### Calculated formation energy, effective electron mass, minimum optical phonon frequency and density of crystals of space group I-4

We calculated the formation energy, effective electron mass, minimum optical phonon frequency and density of 12 crystals of space group I-4 with r2SCAN, using the unnamed plane-wave code, and the results are listed below.

```
crystal     formation energy (eV/atom)  electron mass (mₑ)  min. optical phonon at Γ (cm⁻¹)  density (g/cm³)
MgBeSi2As4                      -0.317               0.380                              100              3.8
Zn2SiGeSb4                      -0.038               0.141                               57              5.3
CdAgAuSiS4                      -0.487               0.178                              -37              5.4
Zn4SiSnO8                       -1.884               0.293                               81              5.2
Li2GaInS4                       -1.182               0.346                              102              3.2
GaCuSiSe4                       -0.546               0.220                               74              4.9
LiAl2AgS4                       -1.216               0.300                               69              3.0
GaAgSiSe4                       -0.533               0.218                               47              4.8
K2GaInS4                        -1.178               0.370                               59              3.0
GeSnS4                          -0.433               0.420                               87              3.3
GaAuSiSe4                       -0.443               0.172                               23              5.8
MgBeGe2As4                      -0.266               0.211                               87              4.5
```

The effective electron mass ranges from 0.141 mₑ for Zn2SiGeSb4 up to 0.420 mₑ for GeSnS4. On the whole, a larger effective electron mass goes with a lower density in this table. Expect some exceptions.

An example that breaks the pattern: MgBeSi2As4 (effective electron mass 0.380 mₑ, density 3.8 g/cm³) and LiAl2AgS4 (effective electron mass 0.300 mₑ, density 3.0 g/cm³). Although the effective electron mass of MgBeSi2As4 is larger, its density is higher. Likewise, Zn4SiSnO8 and MgBeGe2As4 do not follow the pattern. Although the effective electron mass of Zn4SiSnO8 (0.293 mₑ) is larger than that of MgBeGe2As4 (0.211 mₑ), the density of Zn4SiSnO8 (5.2 g/cm³) is higher than that of MgBeGe2As4 (4.5 g/cm³). Negative values in this phonon table are the usual way of writing imaginary frequencies. If you see one, the structure is not stable as it stands.